### Ionisation energy, electron affinity and minimum direct gap across films with (110) faces

What we had here were 7 films with (110) faces, and for each of them we calculated the ionisation energy, electron affinity and minimum direct gap with PBEsol+D3(BJ), using PySCF 2.15.1. All the crystal structures had been relaxed beforehand with PBE, and those were the structures the calculations used.

| crystal | crystal structure | film | ionisation energy (eV) | electron affinity (eV) | minimum direct gap (eV) |
|---|---|---|---|---|---|
| AlSb(110) | zinc blende | 17.6 Å | 4.83 | 4.23 | 1.2 |
| CdTe(110) | – | 9 Å, Te at the surface | 4.85 | 3.46 | 1.4 |
| InP(110) | zinc blende | 8.4 Å | 5.26 | 4.07 | 1.2 |
| Cd2TeSe(110) | – | 9 Å, Se at the surface | 5.51 | 4.47 | 1.0 |
| Cd2TeS(110) | – | 9 Å, S at the surface | 5.52 | 4.66 | 0.9 |
| InAgSe2(110) | I-42d | 4.4 Å | 5.91 | 4.18 | 1.9 |
| KBH4(110) | F-43m | 9.4 Å | 6.49 | 1.15 | 5.3 |

The largest minimum direct gap in the table belonged to KBH4(110) (5.3 eV), and the smallest minimum direct gap belonged to Cd2TeS(110) (0.9 eV). When we lined up electron affinity against minimum direct gap, the crystals with a larger electron affinity mostly had a smaller minimum direct gap, though not in every case. InAgSe2(110) and CdTe(110) were among the cases that broke the trend. With 4.18 eV, InAgSe2(110) had an electron affinity that was larger than the 3.46 eV of CdTe(110), and still its minimum direct gap of 1.9 eV was larger than the 1.4 eV of CdTe(110). We grouped together the 3 crystals that contain tellurium. Their minimum direct gap averaged 1.1 eV, while the other crystals averaged 2.4 eV.